The table below lists the density of states near the Fermi level, mean nearest-neighbour distance, density and band gap of 9 crystals that contain lead, calculated with r2SCAN in the unnamed code.

| crystal | structure | DOS within 0.2 eV of the Fermi level (states/eV per atom) | mean nearest-neighbour distance (Å) | density (g/cm³) | band gap (eV) |
|---|---|---|---|---|---|
| ThPb | CsCl type | 1.668 | 3.406 | 11.99 | 0.00 |
| ThPb | I4_1/amd | 0.882 | 3.311 | 11.85 | 0.00 |
| ThPb | P4/mmm | 0.642 | 3.434 | 12.11 | 0.00 |
| Ti4ZnPbN2 | P-6m2 | 0.578 | 2.295 | 7.28 | 0.00 |
| BaPb5 | P6/mmm | 0.462 | 3.329 | 9.74 | 0.00 |
| BaPbNCl | Pmm2 | 0.252 | 2.614 | 5.99 | 0.00 |
| PbS | CsCl type | 0.216 | 3.149 | 8.26 | 0.00 |
| BaPbO3 | R3m | 0.204 | 2.323 | 8.24 | 0.00 |
| SiGe2Pb3 | P3m1 | 0.112 | 2.718 | 7.03 | 0.00 |

Of all entries, ThPb (P4/mmm) shows the largest mean nearest-neighbour distance and Ti4ZnPbN2 the smallest, with values of 3.434 Å and 2.295 Å. In general, a higher density goes with a larger mean nearest-neighbour distance, although the trend is not strict. One counterexample is Ti4ZnPbN2, whose density of 7.28 g/cm³ is higher than that of BaPbNCl (5.99 g/cm³). Its mean nearest-neighbour distance of 2.295 Å is nevertheless smaller than the 2.614 Å found for BaPbNCl. Another counterexample is given by BaPbO3 and SiGe2Pb3. With 8.24 g/cm³, the density of BaPbO3 is higher than the 7.03 g/cm³ of SiGe2Pb3, whereas the mean nearest-neighbour distance of BaPbO3, 2.323 Å, is smaller than that of SiGe2Pb3, 2.718 Å. PbS and BaPbO3 differ little in density (8.26 g/cm³ and 8.24 g/cm³) but markedly in mean nearest-neighbour distance (3.149 Å and 2.323 Å).